This table collects calculated gap between filled and empty levels and defect formation energy for 12 point defects in crystals that contain zinc. The calculations used r2SCAN+D3(BJ)-ATM and were carried out in the unnamed plane-wave code.

```
crystal       crystal structure                                                                                       defect  gap between filled and empty levels (eV)  defect formation energy (eV)
Zn5Cd2Se2S5                 R3m                                                             O interstitial, cell of 43 atoms                                     1.772                          0.33
ZnS                    wurtzite                                                            Li interstitial, cell of 37 atoms                                     0.000                          1.40
Zn5CdTeSe5                   Cm                                                            Se interstitial, cell of 37 atoms                                     1.460                          1.90
Zn2Cd3Te3S2                 R3m                                          S vacancy (next to 3 Cd and 1 Zn), cell of 29 atoms                                     0.748                          3.47
Zn2BiSbO6                   R-3                                                          Zn-on-Sb antisite, cell of 40 atoms                                     0.000                          4.00
Mg2Zn4Te5Se                P3m1                                            Zn-on-Te antisite (site 5 of 5), cell of 36 atoms                                     0.000                          4.14
Mg4ZnHgSe2S4                 Cm                                                   Mg vacancy (site 3 of 4), cell of 23 atoms                                     1.396                          4.84
Mg2ZnCdO4                  Pmm2                                                    O vacancy (site 1 of 4), cell of 31 atoms                                     2.029                          5.17
Mg5Zn2O7                   C2/m                                          O vacancy (next to 3 Mg and 3 Zn), cell of 55 atoms                                     2.909                          5.80
ScZnAlO4                    R3m  O vacancy (next to 3 Sc and 1 Zn), −3% biaxial strain in the (0001) plane, cell of 27 atoms                                     2.453                          6.01
MgZnSi2N4                    Pc                                                   Si vacancy (site 1 of 2), cell of 31 atoms                                     0.470                         11.52
Zn3TeO6                      R3                                                                 Te vacancy, cell of 39 atoms                                     0.000                         12.26
```

No consistent trend links the defect formation energy to the gap between filled and empty levels across these crystals. A mean defect formation energy of 2.51 eV is found for the 4 crystals that contain sulfur. The other crystals average 6.35 eV.

All defects are neutral. Their energies refer to atoms exchanged with the pure elements.